**Data on outward shift of the neighbours, density of states near the Fermi level and defect formation energy for point defects in crystals that contain tin**

The table below holds the outward shift of the neighbours, density of states near the Fermi level and defect formation energy of 14 point defects in crystals that contain tin, obtained from r2SCAN calculations performed in the unnamed code.

```
crystal,crystal structure,defect,mean outward shift of neighbours (Å),DOS within 0.4 eV of the Fermi level (states/eV per atom),defect formation energy (eV)
La5Sn3,P6_3/mcm,"La vacancy (15-fold site), cell of 31 atoms",-0.017,0.890,2.47
CoCuSn2,P-3m1,"Cu-on-Co antisite, cell of 36 atoms",0.060,0.551,-0.30
Ni4CuAuSn2,R-3m,"Ni vacancy (next to 1 Au, 3 Cu, 6 Ni and 4 Sn), cell of 31 atoms",-0.020,0.495,-0.09
Re3SnTe4S4,R3m,"Sn-on-Te antisite (next to 2 Re and 1 Sn), cell of 24 atoms",0.018,0.397,0.95
LiMg14Sn,Amm2,"Li-on-Mg antisite (site 7 of 7), cell of 32 atoms",-0.015,0.355,-0.19
SnSb2Te2S2,R-3m,"Sn-on-Te antisite, cell of 28 atoms",-0.154,0.354,-0.98
Pt3Sn4,R-3m,"Pt vacancy (next to 1 Pt and 7 Sn), cell of 27 atoms",-0.072,0.348,0.69
Pd5GeSn,P4/mmm,"Sn-on-Pd antisite (12-fold site), cell of 28 atoms",0.031,0.316,1.74
Si3Ge6Sn,R3m,"Ge vacancy (site 4 of 6), cell of 29 atoms",-0.266,0.187,3.08
Ge3Sn,P3m1,"Sn vacancy, cell of 35 atoms",-0.436,0.185,2.56
Si2GeSnC2,P3m1,"Si-on-Ge antisite (site 2 of 2), cell of 36 atoms",-0.029,0.087,-0.25
Si3Ge3Sn2,Pm,"Sn-on-Si antisite (next to 1 Ge and 3 Sn), cell of 32 atoms",0.169,0.076,0.41
Si2Ge3Sn,P3m1,"Sn-on-Si antisite (site 2 of 2), cell of 24 atoms",0.148,0.051,0.10
Ge4Sn,C2/m,"Sn-on-Ge antisite (site 2 of 4), cell of 30 atoms",0.132,0.032,-0.06
```

Knowing the density of states near the Fermi level of a crystal in this table says little about its outward shift of the neighbours. The Sn-on-Si antisite in Si3Ge3Sn2 has the largest outward shift of the neighbours in the table at 0.169 Å, while the Sn vacancy in Ge3Sn has the smallest at −0.436 Å.

Defect energies are referenced to the pure elements as reservoirs for exchanged atoms, and all defects are neutral.